The change in volume per atom and distance to the site's neighbours of the 16 hafnium-doped crystals that contain oxygen in the following table are calculated values, obtained with PET-OMat-S as implemented in UPET.

| crystal | crystal structure | defect | change in volume (%) | mean distance to neighbours (Å) |
|---|---|---|---|---|
| LaB3O6 | C2/c | Hf-doped, cell of 40 atoms | -3.342 | 2.482 |
| LiTaO3 | R3c | Hf-doped, cell of 40 atoms | 1.409 | 2.072 |
| ScNbSi2O8 | I-4m2 | Hf-doped, cell of 48 atoms | 0.968 | 2.201 |
| TaNO | P2_1/c | Hf-doped, cell of 24 atoms | 1.163 | 2.170 |
| Zr2SiGeO8 | I-4 | Hf-doped, cell of 24 atoms | -0.509 | 2.204 |
| Ba2LaTaO6 | R-3 | Hf-doped, cell of 40 atoms | 0.757 | 2.103 |
| BaSrScTaO6 | F-43m | Hf-doped, cell of 40 atoms | 0.216 | 2.088 |
| RbYO2 | R-3m | Hf-doped, cell of 28 atoms | -1.842 | 2.150 |
| LiLa2FeO6 | R-3 | Hf-doped, cell of 40 atoms | 0.951 | 2.456 |
| BiFeO3 | R3c | Hf-doped, cell of 30 atoms | -0.466 | 2.128 |
| TiO | NiAs type | Hf-doped, cell of 36 atoms | 1.326 | 2.197 |
| LaYAl2O6 | R32 | Hf-doped, cell of 40 atoms | -1.808 | 2.131 |
| La2SeO2 | P-3m1 | Hf-doped, cell of 30 atoms | -2.254 | 2.074 |
| K2TaNbO6 | Pm | Hf-doped, cell of 40 atoms | 0.433 | 2.088 |
| BaSrZrTiO6 | I-4 | Hf-doped, cell of 40 atoms | -0.258 | 2.091 |
| In2SiGeO7 | Cm | Hf-doped, cell of 44 atoms | 0.037 | 2.099 |

No evident connection between the distance to the site's neighbours and the change in volume per atom emerges from these data.